**Crystals of space group Amm2: band gap and mean nearest-neighbour distance**

In this exercise we look at 11 crystals of space group Amm2. Their band gap and mean nearest-neighbour distance were calculated with SG4, using VASP 6.6.1, and are listed in the table.

```
crystal        band gap (eV)  mean nearest-neighbour distance (Å)
Al3NiCuRu              0.000                                 2.46
YBi3Se2O4              1.469                                 2.45
Al3InO4                2.111                                 1.93
AlIn3O4                1.248                                 2.01
Y3BiSe2O4              1.709                                 2.42
BaTiO3                 2.098                                 2.07
MgZnCd2Se4             1.014                                 2.52
CdCu4HgSn2Te8          0.000                                 2.61
Al3NiCuPt              0.000                                 2.53
Al3NiCuRh              0.000                                 2.45
Al3CoNiCu              0.000                                 2.40
```

Y3BiSe2O4 and Al3CoNiCu have nearly the same mean nearest-neighbour distance (2.42 Å and 2.40 Å), but clearly different values of band gap: 1.709 eV and 0.000 eV. In most cases, a crystal with a larger mean nearest-neighbour distance has a smaller band gap. Against this tendency, MgZnCd2Se4 has a larger mean nearest-neighbour distance than Al3CoNiCu (2.52 Å against 2.40 Å) and still a larger band gap (1.014 eV against 0.000 eV). Splitting the table, the 5 crystals that contain copper give a mean band gap of 0.000 eV and the remaining ones 1.608 eV.